# Data set: maximum shift of a host atom and outward shift of the neighbours of point defects in crystals that contain aluminium

The data set covers 9 point defects in crystals that contain aluminium. For each of them the maximum shift of a host atom and outward shift of the neighbours were calculated in the unnamed code with PBE, and the results are listed in the table.

```json
[
  {"crystal": "Al2S3", "crystal structure": "Cc", "defect": "S vacancy (site 1 of 3), cell of 29 atoms", "max. shift of a host atom (Å)": 1.065, "mean outward shift of neighbours (Å)": 0.038},
  {"crystal": "Al4Bi2O9", "crystal structure": "Pbam", "defect": "Al vacancy (6-fold site), cell of 29 atoms", "max. shift of a host atom (Å)": 0.674, "mean outward shift of neighbours (Å)": 0.306},
  {"crystal": "AlInAs2", "crystal structure": "Ima2", "defect": "Al vacancy (site 2 of 2), cell of 31 atoms", "max. shift of a host atom (Å)": 0.457, "mean outward shift of neighbours (Å)": -0.182},
  {"crystal": "Al3In", "crystal structure": "R-3m", "defect": "Al vacancy, −1.5% biaxial strain in the (111) plane, cell of 35 atoms", "max. shift of a host atom (Å)": 0.288, "mean outward shift of neighbours (Å)": -0.052},
  {"crystal": "AlCu", "crystal structure": "C2/m", "defect": "Cu vacancy (site 2 of 3), cell of 29 atoms", "max. shift of a host atom (Å)": 0.268, "mean outward shift of neighbours (Å)": -0.046},
  {"crystal": "Al3Ga2InN6", "crystal structure": "P1", "defect": "N vacancy (site 4 of 6), cell of 35 atoms", "max. shift of a host atom (Å)": 0.217, "mean outward shift of neighbours (Å)": -0.060},
  {"crystal": "Sc3AlN4", "crystal structure": "C2/m", "defect": "Al-on-Sc antisite (site 2 of 2), cell of 32 atoms", "max. shift of a host atom (Å)": 0.123, "mean outward shift of neighbours (Å)": -0.078},
  {"crystal": "TiNbAl2Ru4", "crystal structure": "R-3m", "defect": "Ru vacancy (next to 4 Al, 3 Nb and 1 Ti), cell of 31 atoms", "max. shift of a host atom (Å)": 0.071, "mean outward shift of neighbours (Å)": -0.036},
  {"crystal": "YAl2", "crystal structure": "cubic Laves", "defect": "Al vacancy, cell of 47 atoms", "max. shift of a host atom (Å)": 0.029, "mean outward shift of neighbours (Å)": -0.015}
]
```

There is no evident connection between the outward shift of the neighbours and the maximum shift of a host atom of the crystals listed here. Among the crystals listed, the largest maximum shift of a host atom belongs to the S vacancy in Al2S3 (1.065 Å) and the smallest maximum shift of a host atom to the Al vacancy in YAl2 (0.029 Å).